Mean nearest-neighbour distance and electron affinity across single layers

We worked through 14 single layers in GPAW, computing the mean nearest-neighbour distance and electron affinity of each with PBE+D3(BJ), and the results went into the table below.

| crystal | mean nearest-neighbour distance (Å) | electron affinity (eV) |
|---|---|---|
| GeS2 | 2.2521 | 4.176 |
| ScBiS3 | 2.5426 | 4.389 |
| YSbI6 | 3.0236 | 3.480 |
| BeCl2 | 2.2531 | 1.732 |
| Zr2Hf3S10 | 2.5485 | 5.247 |
| Hf3TiS8 | 2.4960 | 5.570 |
| Ga3In3Te2Se4 | 2.5686 | 4.036 |
| AgSbP2Se6 | 2.3407 | 4.033 |
| ZrSe3 | 2.5579 | 4.917 |
| HfPtS4 | 2.4468 | 5.172 |
| Y2Se3 | 2.7915 | 4.649 |
| Ta2ZnS4 | 2.4758 | 5.222 |
| SrIF | 2.8138 | 2.125 |
| SrSbSe3 | 2.6415 | 4.643 |

We looked for a link between electron affinity and mean nearest-neighbour distance and, for these crystals, did not find a clear one. YSbI6 stood out with the largest mean nearest-neighbour distance of the set, 3.0236 Å, and GeS2 with the smallest mean nearest-neighbour distance, 2.2521 Å.